Table of substitution energy and change in volume per atom: point defects in crystals that contain indium

The table gives substitution energy and change in volume per atom for 14 point defects in crystals that contain indium, calculated with PET-OMAD-S in UPET 0.3.1.

```
crystal       crystal structure                                                                 defect  substitution energy (eV)  change in volume (%)
In5As3P2                    R3m                                              C-doped, cell of 30 atoms                     3.151                 -2.76
Ga2InP3                      Cm  Sn-doped, −3.6% biaxial strain in the (11-20) plane, cell of 24 atoms                     1.844                  1.92
Ga2InN3                    P3m1                                             Cd-doped, cell of 36 atoms                     1.712                 -0.06
InP                        Imm2    Sn-doped, −1.2% biaxial strain in the (110) plane, cell of 32 atoms                     1.572                  1.23
In8As5N3                  I-4m2                                             Si-doped, cell of 32 atoms                     1.299                 -0.35
Sc4Al2GaInN8               P2/m                                             Si-doped, cell of 32 atoms                     0.900                  0.88
ScInCu2O4                 P-3m1                                             Zr-doped, cell of 32 atoms                     0.575                  0.89
InNi                     P6/mmm                                             Pb-doped, cell of 36 atoms                     0.521                  0.40
In2Pt              antifluorite                                             Pd-doped, cell of 24 atoms                     0.205                 -0.09
GaInSbAs                   P3m1                                              P-doped, cell of 36 atoms                     0.116                 -0.67
AlGa3In2N6                   Cm                                             Sn-doped, cell of 36 atoms                     0.112                 -0.12
GaInN2                    P-4m2    Sn-doped, −0.5% biaxial strain in the (001) plane, cell of 32 atoms                    -0.034                 -0.13
In4Sn3Pb                  I-42m                                             Bi-doped, cell of 32 atoms                    -0.175                 -0.04
GaInCu2Se4                  I-4                                             Mg-doped, cell of 32 atoms                    -1.326                  2.06
```

At the ends of the change in volume per atom range stand C-doped In5As3P2, with -2.76 %, and Mg-doped GaInCu2Se4, with 2.06 %. The table shows no clear tendency connecting substitution energy with change in volume per atom. The change in volume per atom averages -1.26 % among the 3 crystals that contain arsenic and 0.63 % among the rest. Defect energies are for neutral defects, with atoms exchanged with the pure elements.